For 8 sheets that contain chlorine, the electron affinity and minimum direct gap were calculated with r2SCAN+D3(BJ) using GPAW, and the results are gathered in the following table. Structural relaxation had been performed earlier with PBE+D3(BJ), and the resulting crystal structures were used as they were.

| crystal | form | electron affinity (eV) | minimum direct gap (eV) |
|---|---|---|---|
| CaCl2 | parallel, Cl over a deeper Cl | 2.34 | 6.45 |
| Mg2ZnCl6 | single layer | 2.65 | 5.86 |
| MgZnCl4 | 2 layers | 3.09 | 5.26 |
| ZnCl2 | 5 layers | 3.52 | 4.51 |
| ZnCdCl4 | 2 layers | 3.65 | 4.56 |
| CaCdCl4 | 2 layers | 3.81 | 4.63 |
| CdCl2 | 2 layers | 4.00 | 4.38 |
| Al2PCl | 2 layers | 5.35 | 2.13 |

- Broadly speaking, the minimum direct gap falls as the electron affinity rises in this set, so that crystals with a larger electron affinity mostly show a smaller minimum direct gap.
- An exception can be seen in CaCdCl4 compared with ZnCl2, since CaCdCl4 has a larger electron affinity (3.81 eV as opposed to 3.52 eV) but a larger minimum direct gap (4.63 eV as opposed to 4.51 eV).
- Within this set, Al2PCl has the largest electron affinity, at 5.35 eV, whereas CaCl2 has the smallest electron affinity, at 2.34 eV.